**Maximum atomic spin moment and gap between filled and empty levels computed for point defects in crystals that contain tellurium**

The table lists 6 point defects in crystals that contain tellurium with their maximum atomic spin moment and gap between filled and empty levels. Every value comes from my PBE calculations in VASP 6.6.1. The atomic positions and cells were taken from a prior PBEsol relaxation.

| crystal | crystal structure | defect | max. spin moment of an atom (μB) | gap between filled and empty levels (eV) |
|---|---|---|---|---|
| Cd3Te2Se | I-4m2 | Cd vacancy (next to 4 Te), cell of 29 atoms | 0.00 | 0.00 |
| Ga2TeS2 | I4_1md | Ga-on-Te antisite, cell of 30 atoms | 0.24 | 0.13 |
| CrGeTe3 | – | Sb-doped, sheet, cell of 30 atoms | 2.98 | 0.12 |
| GeTe | R3m | Te-on-Ge antisite, +1.6% biaxial strain in the (0001) plane, cell of 32 atoms | 0.01 | 0.00 |
| CdTe | P3_121 | 16.7% Mn | 4.23 | 0.02 |
| GeSb2Te4 | – | Cd-doped, sheet, cell of 28 atoms | 0.07 | 0.00 |

As far as I can see, maximum atomic spin moment and gap between filled and empty levels tend to rise together here. One case that goes against this is CdTe with 16.7% Mn and the Ga-on-Te antisite in Ga2TeS2: CdTe with 16.7% Mn has the larger maximum atomic spin moment of the two (4.23 μB against 0.24 μB), yet its gap between filled and empty levels of 0.02 eV is smaller than the 0.13 eV of the Ga-on-Te antisite in Ga2TeS2.